**Overview of distance to the site's neighbours and density of states near the Fermi level in point defects in crystals that contain nitrogen**

All 10 point defects in crystals that contain nitrogen in the table were calculated in VASP 6.6.1 with PBE, and the distance to the site's neighbours and density of states near the Fermi level given are the resulting values.

```
crystal,crystal structure,defect,mean distance to neighbours (Å),DOS within 0.4 eV of the Fermi level (states/eV per atom)
LaNiBN,P4/nmm,"Fe-doped, cell of 32 atoms",2.0819,0.389
Hf3NbN4,Pm-3m,8.33% Zr,2.2907,0.387
Ti2CN,R-3m,12.5% Zr,2.2234,0.324
HfWN2,P-6m2,12.5% O,2.2811,0.301
HfN,rock salt,"C-doped, cell of 54 atoms",2.2504,0.273
Zr2CN,R-3m,14.3% B,2.3525,0.258
GaInAsN,R3m,25% C,2.1378,0.239
Hf2CN,P4/mmm,12.5% S,2.4708,0.229
Ta2NbN3,P-6,8.33% Zr,2.1109,0.102
AlGa5P2N4,P3m1,8.33% O,2.1292,0.087
```

The distance to the site's neighbours is largest for Hf2CN with 12.5% S and smallest for Fe-doped LaNiBN, at 2.4708 Å and 2.0819 Å respectively. There is no clear trend linking the distance to the site's neighbours to the density of states near the Fermi level in this set. The distance to the site's neighbours of GaInAsN with 25% C and of AlGa5P2N4 with 8.33% O is nearly identical, at 2.1378 Å and 2.1292 Å, yet the density of states near the Fermi level is 0.239 states/eV per atom for GaInAsN with 25% C and 0.087 states/eV per atom for AlGa5P2N4 with 8.33% O.